Crystals of four elements: calculated effective electron mass and mean nearest-neighbour distance

For each of 13 crystals of four elements, the workflow calculated the effective electron mass and mean nearest-neighbour distance with PBEsol, using VASP. The results are collected in the following table.

| crystal | structure | electron mass (mₑ) | mean nearest-neighbour distance (Å) |
|---|---|---|---|
| Zn3Cd4Te6Se | Cm | 0.1 | 2.6431 |
| Al2In3As2P3 | Cm | 0.1 | 2.4431 |
| Zn6Te2Se3S | C2 | 0.1 | 2.4243 |
| AlGa2As2P | P3m1 | 0.1 | 2.4065 |
| AlGaAsP | Pmm2 | 0.3 | 2.3942 |
| CsKAg2O2 | Immm | 0.5 | 2.2856 |
| SrSn2PbO6 | Fm-3m | 0.2 | 2.2035 |
| LaIn4Bi3O12 | Pm | 1.0 | 2.1862 |
| RbLaPdO3 | Imm2 | 0.5 | 2.1611 |
| ScZr2CuO6 | I-42m | 0.5 | 2.1383 |
| HfTi2Pb3O9 | P-3m1 | 0.7 | 2.0956 |
| Sc2Ga3In3O12 | R3 | 0.3 | 2.0053 |
| Y3Al4InO12 | R3 | 0.4 | 1.9894 |

Looking at the mean nearest-neighbour distance column, Zn3Cd4Te6Se stands at the top with 2.6431 Å, whereas Y3Al4InO12, at 1.9894 Å, has the smallest mean nearest-neighbour distance of the table. Comparing the columns shows that a smaller effective electron mass mostly accompanies a larger mean nearest-neighbour distance, even if the pattern has exceptions.

One exception is LaIn4Bi3O12 compared with Y3Al4InO12. Although the mean nearest-neighbour distance of LaIn4Bi3O12 is larger, at 2.1862 Å against 1.9894 Å, its effective electron mass of 1.0 mₑ is larger than the 0.4 mₑ of Y3Al4InO12. For SrSn2PbO6 and LaIn4Bi3O12, the mean nearest-neighbour distance is almost equal, at 2.2035 Å and 2.1862 Å, whereas the effective electron mass is clearly different, at 0.2 mₑ and 1.0 mₑ.